Volumes per atom of crystals of three elements

The table lists the volumes per atom of 10 crystals of three elements, calculated with r2SCAN in the unnamed plane-wave code. The mean atomic mass does not come from the calculations. It follows from the formula.

| crystal | structure | volume per atom (Å³) | mean atomic mass (u) |
|---|---|---|---|
| MgCo2O4 | spinel | 9.4 | 29.5 |
| ScAlO3 | P6_3/mmc | 10.3 | 24.0 |
| WMoC2 | Pmc2_1 | 10.4 | 76.0 |
| LuCN | C2/m | 13.1 | 67.0 |
| Al2CuRu | Cmme | 13.2 | 54.6 |
| LiCdPt6 | P4/mmm | 15.2 | 161.2 |
| In3Cu5O4 | P2 | 16.5 | 60.5 |
| LaPd2P2 | I4/mmm | 17.6 | 82.7 |
| NbGeSb | P4/nmm | 19.1 | 95.8 |
| In3Ag5S4 | Cm | 25.7 | 84.3 |

A larger volume per atom tends to go with a higher mean atomic mass. Al2CuRu breaks the pattern relative to WMoC2. Its volume per atom is larger (13.2 Å³ against 10.4 Å³), and still its mean atomic mass is lower (54.6 u against 76.0 u). The tendency fails again for LaPd2P2 against LiCdPt6. With 17.6 Å³, LaPd2P2 has a larger volume per atom than LiCdPt6 with 15.2 Å³, while its mean atomic mass, 82.7 u, is lower than the 161.2 u of LiCdPt6.